### Density of states near the Fermi level, density and lattice parameter a of crystals of the Cu3Au type, calculated values

The table below gives the density of states near the Fermi level, density and lattice parameter a of 12 crystals of the Cu3Au type, as calculated with LDA in GPAW.

| crystal | DOS within 0.2 eV of the Fermi level (states/eV per atom) | density (g/cm³) | a (Å) |
|---|---|---|---|
| Ni3Ge | 0.6 | 9.714 | 3.4901 |
| TaRu3 | 1.1 | 14.349 | 3.8265 |
| LuAl3 | 0.3 | 6.133 | 4.1072 |
| PtRu3 | 1.0 | 15.418 | 3.7720 |
| Al3Cu | 0.4 | 4.176 | 3.8588 |
| NiMo3 | 0.8 | 10.516 | 3.7965 |
| CuW3 | 0.5 | 17.877 | 3.8514 |
| ScGa3 | 0.4 | 6.559 | 4.0071 |
| LuGa3 | 0.4 | 9.323 | 4.0900 |
| NaPb3 | 0.5 | 9.806 | 4.7792 |
| Ga3Rh | 0.6 | 9.018 | 3.8590 |
| Al3Ag | 0.3 | 4.901 | 3.9994 |

- Crystals with a larger lattice parameter a tend, on the whole, to have a lower density of states near the Fermi level.
- Compare NaPb3 and Al3Ag: the lattice parameter a is larger for NaPb3 (4.7792 Å against 3.9994 Å), whereas the density of states near the Fermi level of NaPb3 is higher (0.5 states/eV per atom against 0.3 states/eV per atom). This does not follow the tendency.
- An additional case of this kind is given by TaRu3 and Ni3Ge, for which the larger lattice parameter a belongs to TaRu3 (3.8265 Å, compared with 3.4901 Å for Ni3Ge), whereas the density of states near the Fermi level of TaRu3 is higher (1.1 states/eV per atom, compared with 0.6 states/eV per atom).